The following table summarises Poisson's ratio, Debye temperature and Drude plasma energy for 7 crystals that contain palladium. The values were computed in VASP at the PBE level.

| crystal | structure | Poisson's ratio | elastic Debye temperature (K) | Drude plasma energy (eV) |
|---|---|---|---|---|
| Co3Pd | Cu3Au type | 0.29 | 452 | 6.446 |
| PdRu | P4/mmm | 0.30 | 418 | 7.667 |
| CoPd3 | Cu3Au type | 0.33 | 336 | 6.002 |
| PdPt | P4/mmm | 0.37 | 255 | 7.369 |
| AgPd | P4/mmm | 0.36 | 251 | 6.562 |
| AuPd3 | Cu3Au type | 0.37 | 248 | 6.107 |
| InPd | CsCl type | 0.39 | 213 | 7.519 |

The Drude plasma energy is highest for PdRu, with 7.667 eV, and lowest for CoPd3, with 6.002 eV. No consistent tendency linking the Poisson's ratio to the Drude plasma energy is observed in the table.